The table below lists the density of states near the Fermi level, surface energy and work function of 10 films with (010) faces that contain silicon, calculated at the LDA level with CP2K 2026.2.

| crystal | crystal structure | film | DOS within 0.2 eV of the Fermi level (states/eV per atom) | surface energy (J/m²) | work function (eV) |
|---|---|---|---|---|---|
| CoNi3Si2(010) | P2_1/m | 5.5 Å | 0.74 | 2.7 | 5.08 |
| TiMoSi2(010) | P2_1/m | 7.9 Å | 0.80 | 2.5 | 4.86 |
| Ni2SiGe(010) | P2_1/m | 6.7 Å | 0.40 | 2.1 | 4.75 |
| MnCoSi(010) | Pnma | 7.1 Å | 0.67 | 2.9 | 4.68 |
| Si2Ge2SnC(010) | Imm2 | 3.8 Å | 0.35 | 0.9 | 4.65 |
| TiSi2(010) | Fddd | 4.1 Å | 0.72 | 2.3 | 4.62 |
| TiCoNi2Si2(010) | Pmc2_1 | 13.7 Å | 0.83 | 2.7 | 4.20 |
| ZrTiSi2(010) | Pmc2_1 | 5.1 Å | 1.13 | 2.6 | 4.18 |
| TiSi(010) | Cmmm | 16.4 Å | 0.63 | 1.5 | 3.84 |
| ZrNiSi2(010) | Pmn2_1 | 11.3 Å | 0.47 | 2.4 | 3.74 |

Of all entries, MnCoSi(010) shows the highest surface energy, 2.9 J/m², and Si2Ge2SnC(010) the lowest, 0.9 J/m². A higher surface energy is mostly found in crystals whose density of states near the Fermi level is also higher.

This trend does not hold for every pair, however. Of TiMoSi2(010) and MnCoSi(010), TiMoSi2(010) has the higher density of states near the Fermi level (0.80 states/eV per atom against 0.67 states/eV per atom), yet its surface energy (2.5 J/m²) is lower than that of MnCoSi(010) (2.9 J/m²). Averaged over the 3 crystals that contain cobalt, the surface energy is 2.8 J/m², compared with 2.0 J/m² for the others.